## Results for crystals of space group I4/mcm: elastic constant C33, longitudinal speed of sound and elastic constant C13

For 11 crystals of space group I4/mcm, the table shows elastic constant C33, longitudinal speed of sound and elastic constant C13. These are results of SevenNet-l3i5 calculations run in SevenNet.

```
crystal,C33 (GPa),longitudinal speed of sound (km/s),C13 (GPa)
MnSi2,244.4,7.122,110.22
Al5Co,195.4,6.370,61.03
Al5Ni,180.5,6.356,69.64
Al5Ru,208.2,6.064,74.95
W5SiB2,429.3,5.478,294.65
WAs2,239.0,4.590,108.28
Ba3HfO5,107.2,3.877,46.31
In2Ni,115.0,3.619,61.09
Th2Al,81.7,3.237,55.77
RbO3,28.2,2.882,9.29
FePb2,114.1,2.793,67.19
```

On the whole, the elastic constant C33 is higher where the longitudinal speed of sound is higher. Al5Co and W5SiB2 are an exception. The longitudinal speed of sound of Al5Co, 6.370 km/s, exceeds that of W5SiB2, 5.478 km/s, yet the elastic constant C33 of Al5Co is lower: 195.4 GPa against 429.3 GPa. A further exception is Al5Ni against WAs2. Its longitudinal speed of sound is higher, 6.356 km/s to 4.590 km/s, but its elastic constant C33, 180.5 GPa, is lower than the 239.0 GPa of WAs2. The longitudinal speed of sound ranges from 2.793 km/s for FePb2 to 7.122 km/s for MnSi2.